Computed shear modulus and formation energy of crystals that contain tin

The following values are calculated, not measured: shear modulus and formation energy for 8 crystals that contain tin, obtained with SevenNet-l3i5 in SevenNet 0.13.0.

| crystal | structure | shear modulus (GPa) | formation energy (eV/atom) |
|---|---|---|---|
| FeSnPb | Ima2 | 18 | 0.21 |
| Cu5AuSn2 | Pmm2 | 15 | 0.00 |
| Fe6SiSn | R-3m | 43 | -0.16 |
| Ni3Sn2Sb | P6/mmm | 30 | -0.19 |
| GaNi6Sn | P-6m2 | 53 | -0.24 |
| Si4GeSnN8 | P1 | 103 | -0.58 |
| Sr2NbSnO6 | C2/m | 54 | -2.46 |
| CaHf4Zn2SnO12 | Immm | 77 | -2.75 |

Crystals with a higher formation energy tend to have a lower shear modulus, although the trend is not strict. One departure from the trend: FeSnPb has a higher formation energy than Cu5AuSn2 (0.21 eV/atom versus 0.00 eV/atom), while its shear modulus is higher (18 GPa versus 15 GPa). Cu5AuSn2 shows the lowest shear modulus (15 GPa), and Si4GeSnN8 the highest (103 GPa). Some of the crystals considered exist only on paper, and calculations of this type do not indicate which of them can be made.